**Crystals of space group R3 that contain oxygen and their elastic constant C13, bulk modulus, longitudinal speed of sound and Poisson's ratio**

The following table gives calculated values for the elastic constant C13, bulk modulus, longitudinal speed of sound and Poisson's ratio of 12 crystals of space group R3 that contain oxygen. All values come from MACE-MPA-0 calculations performed in MACE 0.3.16.

```
crystal      C13 (GPa)  bulk modulus (GPa)  longitudinal speed of sound (km/s)  Poisson's ratio
LaRu2SbO6       102.94                 135                                 5.0            0.381
LaAl2Ga5O12     102.17                 184                                 6.9            0.324
Y3Sc2In3O12      96.25                 148                                 6.5            0.316
TiAlBi2O6        63.29                 114                                 4.6            0.334
NiPbBi2O6        56.76                  96                                 4.0            0.321
La2MgHfO6        52.24                 104                                 5.2            0.245
InFeBi2O6        47.52                  95                                 4.2            0.325
ZnPbBi2O6        39.79                  79                                 3.5            0.378
GaFeBi2O6        38.23                  98                                 4.3            0.305
AlFeBi2O6        38.17                 105                                 4.6            0.299
Na2NbBiO6        29.50                  67                                 4.6            0.295
Li2NbAsO6        16.25                  74                                 5.2            0.319
```

- The extremes of the elastic constant C13 in this set are LaRu2SbO6, at 102.94 GPa, and Li2NbAsO6, at 16.25 GPa, the former being the highest and the latter the lowest.
- As a rule, those crystals whose bulk modulus is higher also have an elastic constant C13 that is higher.
- Not every pair follows the trend. AlFeBi2O6, whose bulk modulus is higher than that of NiPbBi2O6 (105 GPa versus 96 GPa), has an elastic constant C13 of 38.17 GPa, which is lower than the 56.76 GPa found for NiPbBi2O6.
- A steady rise in the elastic constant C13 is seen down the group in the series AlFeBi2O6 38.17 GPa, GaFeBi2O6 38.23 GPa, InFeBi2O6 47.52 GPa.
- Those 3 crystals in the table that contain lanthanum average 85.78 GPa in elastic constant C13, while the others average 47.31 GPa.